Calculation results for crystals of space group P1, volume per atom and density

This table holds calculated volume per atom and density for 11 crystals of space group P1. The method was PBE, run in VASP. Unlike the other columns, the mean atomic mass is fixed by the formula. It was not calculated.

```
crystal,volume per atom (Å³),mean atomic mass (u),density (g/cm³)
Mg3Be,18.6,20,1.8
PbBiCl5,34.4,85,4.1
Mg12H,21.5,23,1.7
P4C,22.4,27,2.0
AlB2As3,16.9,46,4.5
Na3SF,17.9,24,2.2
ZrBr3,38.4,83,3.6
MgZn2Te3,31.2,90,4.8
Ga2O3,10.4,37,6.0
As2Se,23.8,76,5.3
Zn4Ag4SiSnTe6Se4,29.3,96,5.4
```

The volume per atom tends to follow the mean atomic mass. It is mostly larger where the mean atomic mass is higher. AlB2As3 and Mg12H break the tendency. With 46 u, the mean atomic mass of AlB2As3 is higher than the 23 u of Mg12H. Its volume per atom, 16.9 Å³, is smaller than the 21.5 Å³ of Mg12H. Another counterexample is Ga2O3 compared with Mg3Be. Ga2O3 has the higher mean atomic mass (37 u vs. 20 u). Its volume per atom is smaller (10.4 Å³ vs. 18.6 Å³). The volume per atom ranges from 10.4 Å³ for Ga2O3 to 38.4 Å³ for ZrBr3.